The rows hold 7 point defects in crystals that contain scandium. Their maximum gap near the Fermi level and maximum atomic spin moment are calculated values, obtained with HSEsol in VASP 6.6.1. Before these calculations, each structure was relaxed with PBE.

```
crystal    crystal structure                                                                defect  max. gap near the Fermi level (eV)  max. spin moment of an atom (μB)
ScTaSi2O8              I-4m2                                                                25% Al                               4.205                             0.192
Sc2CdS4                  I-4                                            Pb-doped, cell of 35 atoms                               1.480                             0.123
ScPO4               I4_1/amd                                            Si-doped, cell of 36 atoms                               5.711                             0.197
NaScCl4                 Pbcn                                            Se-doped, cell of 24 atoms                               1.909                             0.529
ScAlInN3                P3m1                   N vacancy (next to 3 In and 3 Sc), cell of 23 atoms                               1.666                             0.118
Ba2ScTaO6               Amm2                                             P-doped, cell of 30 atoms                               1.259                             0.354
ScGaN2                  R-3m  Ga vacancy, +1% biaxial strain in the (0001) plane, cell of 27 atoms                               2.176                             0.297
```

The maximum gap near the Fermi level does not follow the maximum atomic spin moment in any clear way. The maximum atomic spin moment of Se-doped NaScCl4 is the largest here, at 0.529 μB. That of the N vacancy in ScAlInN3 is the smallest, at 0.118 μB.